### Net spin moments per atom of crystals that contain bismuth

I calculated the net spin moments per atom of 8 crystals that contain bismuth with LAK, running VASP, and set out the values in the table below. The crystal structures used here had previously been relaxed with PBE. I have included the mean atomic mass for reference. It is taken from the formula, not computed.

| crystal | structure | net moment per atom (μB) | mean atomic mass (u) |
|---|---|---|---|
| Al2RuBiO6 | R3 | 0.1 | 46.0 |
| AlFeBiAsO6 | R3 | 0.5 | 46.3 |
| ScFeBiO | P4/nmm | 0.7 | 81.4 |
| VMn2BiO7 | Cm | 0.7 | 43.8 |
| BaCo2Bi2O | P4/mmm | 0.8 | 114.9 |
| BaCr2Bi2O | P4/mmm | 1.0 | 112.5 |
| DyBi | CsCl type | 2.4 | 185.7 |
| DyBi | NiAs type | 2.5 | 185.7 |

I find that net spin moment per atom and mean atomic mass tend to rise together: where the net spin moment per atom is larger, the mean atomic mass is usually higher as well. Consider VMn2BiO7 and AlFeBiAsO6. The net spin moment per atom is 0.7 μB for VMn2BiO7 and 0.5 μB for AlFeBiAsO6, so VMn2BiO7 has the larger net spin moment per atom. Its mean atomic mass, however, is lower: 43.8 u, as against 46.3 u.